Here we have 7 films that contain aluminium. Their electron affinity, band gap and ionisation energy were computed with PBE, using SIESTA 5.4.2. The crystal structures had been relaxed beforehand, using PBEsol.

| crystal | crystal structure | film | electron affinity (eV) | band gap (eV) | ionisation energy (eV) |
|---|---|---|---|---|---|
| Al3In2P5(100) | Imm2 | 6.0 Å | 4.8 | 0.594 | 5.4 |
| Al5As2P3(110) | – | 10 Å, As at the surface | 4.5 | 0.806 | 5.3 |
| Al2SbP(11-20) | R3m | 8.2 Å | 4.1 | 0.889 | 5.0 |
| Al2GaAsP2(11-20) | P3m1 | 7.8 Å | 4.1 | 1.217 | 5.3 |
| Al2Ga2InSb5(11-20) | R3m | 4.4 Å | 3.5 | 1.287 | 4.8 |
| AlH3(11-20) | R-3c | 6.6 Å | 3.9 | 2.267 | 6.2 |
| LaAlH6(11-20) | R-3m | 6.4 Å | 2.7 | 2.491 | 5.2 |

Looking at the electron affinity, Al3In2P5(100) sits at the top with 4.8 eV, while LaAlH6(11-20) is at the bottom with 2.7 eV. There is a clear tendency in the table for a larger band gap to come with a smaller electron affinity. The tendency does not hold for AlH3(11-20) and Al2Ga2InSb5(11-20). The band gap is 2.267 eV for AlH3(11-20) and 1.287 eV for Al2Ga2InSb5(11-20), while the electron affinity is 3.9 eV and 3.5 eV respectively, so the electron affinity of AlH3(11-20) is larger. A mean electron affinity of 4.4 eV holds for the 4 crystals that contain phosphorus, while the rest average 3.4 eV.